The density of states near the Fermi level and work function of 13 films that contain phosphorus are listed below. They were computed with GPAW 26.7.0, using PBEsol.

```
crystal,crystal structure,film,DOS within 0.2 eV of the Fermi level (states/eV per atom),work function (eV)
RuP(100),Pnma,11.0 Å,0.72,5.0
NbMnP2(10-10),P-3m1,8.5 Å,0.74,4.9
Co2P(010),Pnma,3.5 Å,1.76,4.9
MnP(100),Pnma,10.3 Å,0.80,4.9
MoP(10-10),NiAs type,5.5 Å,0.75,4.8
WP(11-20),WC type,8.0 Å,0.76,4.7
W3SbP2(100),–,"8 Å, Sb at the surface",0.64,4.7
MnCoP(010),Pnma,5.1 Å,0.65,4.7
In2SbP(100),–,"12 Å, P at the surface",0.55,4.5
TiP(11-20),P6_3/mmc,6.9 Å,0.68,4.4
Al5Sb2P3(110),–,"10 Å, Sb at the surface",0.10,4.4
Hf2AsP(11-20),P6_3/mmc,5.5 Å,0.41,4.1
Nb2SbAsP2(100),–,"8 Å, Sb at the surface",0.47,3.9
```

The density of states near the Fermi level of Co2P(010) is 1.76 states/eV per atom, the highest in the table. The density of states near the Fermi level of Al5Sb2P3(110) is 0.10 states/eV per atom, the lowest. The density of states near the Fermi level and the work function tend to rise together. Where the density of states near the Fermi level is higher, the work function is mostly larger too. The tendency fails for WP(11-20) and RuP(100). Of the two, WP(11-20) has the higher density of states near the Fermi level, with 0.76 states/eV per atom against 0.72 states/eV per atom. But the work function of WP(11-20) is smaller: 4.7 eV against 5.0 eV. Among the crystals, 4 contain antimony. Their mean density of states near the Fermi level is 0.44 states/eV per atom, against 0.81 states/eV per atom for the rest.